## A table of crystals of space group P-31m that contain oxygen with their band gaps

Below are the band gaps of 8 crystals of space group P-31m that contain oxygen. We calculated them with r2SCAN, using VASP. Before these calculations, each crystal structure had been relaxed with PBEsol. Bear in mind that the mean atomic mass is not a computed value. The formula fixes it.

```
crystal      band gap (eV)  mean atomic mass (u)
CrAs2O6               0.00                  33.1
CrIn2O6               0.60                  42.0
Al5InAg6O12           1.78                  45.4
Al5GaAg6O12           1.86                  43.5
NiP2O6                2.96                  24.1
CaSb2O6               3.42                  42.2
SrCaSb4O12            3.51                  44.8
CdP2O6                4.86                  30.0
```

The band gap ranges from 0.00 eV for CrAs2O6 to 4.86 eV for CdP2O6. Do not look for a pattern between mean atomic mass and band gap here. The table shows none. CrIn2O6 has a mean atomic mass of 42.0 u, and CaSb2O6 one of 42.2 u. That is nearly the same. Yet the band gap is 0.60 eV for CrIn2O6 and 3.42 eV for CaSb2O6.